For 10 crystals that contain bismuth, the band gaps given in the table were obtained from optB88-vdW calculations performed with CP2K 2026.2. The crystal structures used in these calculations had previously been relaxed at the PBE+D3(BJ) level. The column of mean atomic masses is derived from the formulas and is not a result of the calculations.

| crystal | structure | band gap (eV) | mean atomic mass (u) |
|---|---|---|---|
| BiSbS3 | P2_1/m | 0.5 | 85.4 |
| Bi2SeO5 | Aem2 | 2.8 | 72.1 |
| BiSb3Te3Se3 | R3m | 0.3 | 119.4 |
| TaBiC2 | P3m1 | 0.0 | 103.5 |
| PbBi6Te10 | R-3m | 0.2 | 161.0 |
| Bi3SbTe5Se | Pm | 0.3 | 146.6 |
| Bi2Sb2Te4SeS | Cm | 0.3 | 128.3 |
| BiSbTe2Se | R3m | 0.3 | 133.0 |
| YBiTeO2 | I4mm | 1.0 | 91.5 |
| Nb2PbBi2O9 | I4/mmm | 1.3 | 68.2 |

Across the table, the band gap generally runs opposite to the mean atomic mass: where the mean atomic mass is higher, the band gap is usually smaller. For Bi3SbTe5Se and TaBiC2 the tendency does not hold. With 146.6 u, the mean atomic mass of Bi3SbTe5Se is higher than the 103.5 u of TaBiC2, yet its band gap, 0.3 eV, is larger than 0.0 eV. For the 3 crystals that contain oxygen, the mean band gap amounts to 1.7 eV, whereas the other crystals have a mean of 0.3 eV. The largest band gap in the table is found for Bi2SeO5, at 2.8 eV, and the smallest for TaBiC2, at 0.0 eV.